We report here the maximum zone-centre phonon frequency without LO shift, isotopically pure lattice thermal conductivity at 300 K and effective hole mass of 7 crystals of space group R3m, each calculated with PBEsol in the unnamed code.

| crystal | max. phonon at Γ, no LO shift (cm⁻¹) | lattice thermal conductivity at 300 K, single isotopes (W/(m K)) | hole mass (mₑ) |
|---|---|---|---|
| Zn5Te2Se2S | 307 | 8.86 | 0.20 |
| Al4CdAs4Se | 382 | 12.41 | 0.25 |
| Al5Sb4As | 353 | 27.03 | 0.19 |
| Al2Ga3Sb5 | 323 | 28.64 | 0.07 |
| Al2Ga3As5 | 376 | 29.83 | 0.13 |
| Al2Ga3P5 | 462 | 44.98 | 0.26 |
| Al2Ga3N5 | 806 | 131.00 | 0.54 |

Crystals with a larger effective hole mass tend to have a higher maximum zone-centre phonon frequency without LO shift as well. For Zn5Te2Se2S and Al2Ga3As5, the trend does not hold: the effective hole mass is 0.20 mₑ for Zn5Te2Se2S and 0.13 mₑ for Al2Ga3As5, whereas the maximum zone-centre phonon frequency without LO shift is 307 cm⁻¹ and 376 cm⁻¹, respectively, so the maximum zone-centre phonon frequency without LO shift of Zn5Te2Se2S is lower. Among the crystals listed, the largest effective hole mass is found for Al2Ga3N5, at 0.54 mₑ, while Al2Ga3Sb5 has the smallest, at 0.07 mₑ.